## Crystals of space group Cm that contain nitrogen: Poisson's ratio and estimated Vickers hardness

For 11 crystals of space group Cm that contain nitrogen, I ran PET-OMat-S calculations in UPET and collected the Poisson's ratio and estimated Vickers hardness in the table below.

| crystal | Poisson's ratio | estimated Vickers hardness (GPa) |
|---|---|---|
| Al2GaB3N6 | 0.26 | 21 |
| Al3In3P2N4 | 0.33 | 6 |
| In4SbPN2 | 0.33 | 4 |
| AlIn5P2N4 | 0.30 | 7 |
| Al6PN5 | 0.26 | 14 |
| AlIn2N3 | 0.28 | 11 |
| AlGa2B3N6 | 0.26 | 19 |
| Al2Ga2PN3 | 0.26 | 11 |
| Al5InAs2N4 | 0.33 | 7 |
| B5P4N | 0.19 | 20 |
| AlGa4InN6 | 0.25 | 15 |

The estimated Vickers hardness and the Poisson's ratio tend to move in opposite directions in this table. Compare Al2GaB3N6 with AlGa4InN6: at 21 GPa against 15 GPa, the estimated Vickers hardness of Al2GaB3N6 is higher, while its Poisson's ratio of 0.26 is higher than the 0.25 of AlGa4InN6. Al2GaB3N6 has the highest estimated Vickers hardness in the table at 21 GPa, and In4SbPN2 the lowest estimated Vickers hardness at 4 GPa.